Calculated effective electron mass and minimum direct gap of crystals of space group F-43m that contain oxygen

The following table holds calculated effective electron mass and minimum direct gap for 8 crystals of space group F-43m that contain oxygen. The calculations used LDA and were run in GPAW 26.7.0. The crystal structures had been relaxed beforehand with PBEsol. Only the mean atomic mass comes from the formula. It is not an outcome of the calculations.

```
crystal    mean atomic mass (u)  electron mass (mₑ)  minimum direct gap (eV)
GeSnO4                       43               0.279                     1.78
MgAl4HgO8                    33               0.301                     2.49
MgAl4PbO8                    33               1.953                     2.85
MgAl4CdO8                    27               0.345                     3.56
SiGeO4                       27               0.532                     4.24
TiGeO4                       31               4.270                     4.29
MgZnAl4O8                    23               0.366                     4.45
CaMgAl4O8                    21               0.368                     4.68
```

As a tendency, the mean atomic mass is lower in those crystals whose minimum direct gap is larger. The tendency does not hold for TiGeO4 and MgAl4CdO8. Although TiGeO4 has a larger minimum direct gap (4.29 eV, compared with 3.56 eV), its mean atomic mass is higher: 31 u against 27 u.